Calculated defect formation energy and maximum shift of a host atom for boron interstitials in crystals that contain nitrogen

The table below lists 11 boron interstitials in crystals that contain nitrogen with their defect formation energy and maximum shift of a host atom. All of these values come from PET-OMAD-S calculations run in UPET.

```
crystal   crystal structure                            defect  defect formation energy (eV)  max. shift of a host atom (Å)
HfTi2N3               P-3m1  B interstitial, cell of 25 atoms                         4.934                           0.43
Ti6CN5                 Cmmm  B interstitial, cell of 25 atoms                         4.518                           0.32
ZrN               NiAs type  B interstitial, cell of 37 atoms                         4.441                           1.51
Hf5CN4                 R-3m  B interstitial, cell of 31 atoms                         4.380                           1.43
ZrTiN2               P4/mmm  B interstitial, cell of 33 atoms                         4.093                           0.56
HfN               rock salt  B interstitial, cell of 55 atoms                         3.900                           1.51
Ta2Nb3N5              P-6m2  B interstitial, cell of 41 atoms                         3.868                           0.09
HfTi2CN2               P3m1  B interstitial, cell of 25 atoms                         3.197                           0.50
ScHf6N8               Fm-3m  B interstitial, cell of 61 atoms                         0.805                           0.37
Hf4Al2CN              P-3m1  B interstitial, cell of 33 atoms                         0.071                           0.28
WMoN2                  P3m1  B interstitial, cell of 37 atoms                        -0.085                           1.14
```

The defect formation energy and the maximum shift of a host atom seem unrelated for these crystals, at least in any way the table makes clear. The B interstitial in Ti6CN5 (4.518 eV) and the B interstitial in ZrN (4.441 eV) are close in defect formation energy. In maximum shift of a host atom they are clearly apart, at 0.32 Å and 1.51 Å.

Each defect is neutral, and its energy is given for atoms exchanged with the pure elements.